# Results for crystals with the bcc structure, Fermi velocity, density of states near the Fermi level and volume per atom

What follows is a table of Fermi velocity, density of states near the Fermi level and volume per atom for 7 crystals with the bcc structure, computed with revPBE in SIESTA.

```
crystal	mean Fermi velocity (×10⁵ m/s)	DOS within 0.2 eV of the Fermi level (states/eV per atom)	volume per atom (Å³)
V	3.82	1.818	13.78
Au	13.89	0.289	18.60
Ag	14.04	0.284	18.70
Li	8.51	0.476	20.80
Mg	11.60	0.420	23.32
Sc	2.23	2.581	25.40
Na	11.02	0.452	38.43
```

In this table, density of states near the Fermi level and volume per atom don't appear to be related in any clear way. Na has the largest volume per atom here (38.43 Å³), and V the smallest (13.78 Å³).